In this table you will find 9 crystals of space group Amm2 that contain sulfur. I computed their formation energy and density of states near the Fermi level with PBEsol, running VASP 6.6.1. I have included the mean atomic mass, but it was not calculated in the same sense as the other columns. It comes from the formula alone.

```
crystal    mean atomic mass (u)  formation energy (eV/atom)  DOS within 0.2 eV of the Fermi level (states/eV per atom)
CuBiS2                       84                      -0.159                                                        0.3
CdAu2GeS4                    88                      -0.127                                                        0.3
AuBiS2                      118                      -0.097                                                        0.2
RuPbSO3                      65                      -0.701                                                        0.7
ZrTeS5                       54                      -0.396                                                        0.4
TaCuS3                       68                      -0.495                                                        0.4
CdCu3S4                      54                      -0.210                                                        0.8
TaVS5                        56                      -0.512                                                        0.5
CuPS2                        40                       0.091                                                        0.3
```

The density of states near the Fermi level ranges from 0.2 states/eV per atom for AuBiS2 up to 0.8 states/eV per atom for CdCu3S4. Where the density of states near the Fermi level is higher, the formation energy is mostly lower. Not every pair fits. For CdCu3S4 and TaCuS3 the density of states near the Fermi level is 0.8 states/eV per atom and 0.4 states/eV per atom, the formation energy -0.210 eV/atom and -0.495 eV/atom, so CdCu3S4 has the higher formation energy in spite of its higher density of states near the Fermi level.